Below are the lattice parameter a and density for 10 crystals of space group R3m that contain sulfur. I computed every value with PBEsol+D3(BJ) in SIESTA 5.4.2.

| crystal | a (Å) | density (g/cm³) |
|---|---|---|
| CdHg3S4 | 4.131 | 7.053 |
| In2SeS | 3.924 | 5.301 |
| MgHgS2 | 4.091 | 5.049 |
| Mg3BeHg3S7 | 3.947 | 4.861 |
| Zn5Se2S3 | 3.830 | 4.862 |
| GaS | 3.553 | 4.128 |
| CdZnS2 | 3.918 | 4.658 |
| Ga2SeS | 3.656 | 4.686 |
| Al2SeS | 3.615 | 3.067 |
| Zn3Cd2S5 | 3.892 | 4.561 |

On the whole the density goes up with the lattice parameter a, with some exceptions. One exception is CdZnS2: its lattice parameter a is larger than that of Zn5Se2S3 (3.918 Å against 3.830 Å), yet its density is lower (4.658 g/cm³ against 4.862 g/cm³). The same kind of break shows up for Zn3Cd2S5 and Ga2SeS. With 3.892 Å, Zn3Cd2S5 has a larger lattice parameter a than Ga2SeS with 3.656 Å, but Zn3Cd2S5 ends up with the lower density, 4.561 g/cm³ versus 4.686 g/cm³.